### Calculated densities of states near the Fermi level: crystals that contain indium

In VASP 6.6.1, we ran PBE+U calculations on 6 crystals that contain indium. The table holds the resulting densities of states near the Fermi level. For the structure relaxation, PBE was used, which is not the method behind the values shown here. Keep in mind that the mean atomic mass is given by the formula. It is not an output of the calculations.

```
crystal              mean atomic mass (u)  DOS within 0.2 eV of the Fermi level (states/eV per atom)
Mn2In2N3Cl3 (P-6m2)                    49                                                       0.17
TiIn3O6 (R3)                           49                                                       0.26
InCuO2 (P3m1)                          53                                                       0.34
ZnIn2PbO6 (P-6m2)                      60                                                       0.18
LuYIn2 (Heusler)                      123                                                       0.61
SmLuIn2 (Heusler)                     139                                                       2.33
```

On the whole, the mean atomic mass rises with the density of states near the Fermi level: where the density of states near the Fermi level is higher, the mean atomic mass is mostly higher too. TiIn3O6 and ZnIn2PbO6 go against this tendency. The density of states near the Fermi level is 0.26 states/eV per atom for TiIn3O6 and 0.18 states/eV per atom for ZnIn2PbO6, so it is higher for TiIn3O6, but the mean atomic mass of TiIn3O6 is lower: 49 u compared with 60 u. Averaged over the 3 crystals that contain oxygen, the density of states near the Fermi level comes to 0.26 states/eV per atom. The other crystals average 1.04 states/eV per atom.